# Crystals of space group C222: mean nearest-neighbour distance and density

This table holds calculated mean nearest-neighbour distance and density for 11 crystals of space group C222. The method is PET-OMAD-S, the program UPET. Unlike the other columns, the mean atomic mass comes from the formula alone.

\begin{tabular}{lrrr}
\hline
crystal & mean nearest-neighbour distance (Å) & mean atomic mass (u) & density (g/cm³) \\
\hline
PdPtSn8 & 2.782 & 125.1 & 8.86 \\
Nb8CN5 & 2.152 & 58.9 & 8.30 \\
TaNb3O8 & 1.993 & 49.0 & 6.87 \\
Ti2TaSi6 & 2.540 & 49.5 & 5.88 \\
Ga4Cu2AsPSe4 & 2.370 & 69.0 & 5.35 \\
NbV2Si6 & 2.488 & 40.4 & 5.10 \\
Zn5TeSeS3 & 2.382 & 63.0 & 4.88 \\
Ti2NbSi6 & 2.541 & 39.7 & 4.71 \\
Zn3CdP8 & 2.285 & 46.4 & 4.07 \\
SrCa3Si8 & 2.559 & 36.0 & 2.92 \\
Ti2CO6 & 1.566 & 22.6 & 2.50 \\
\hline
\end{tabular}

The mean nearest-neighbour distance ranges from 1.566 Å for Ti2CO6 to 2.782 Å for PdPtSn8. The mean atomic mass does not follow the mean nearest-neighbour distance in any clear way here.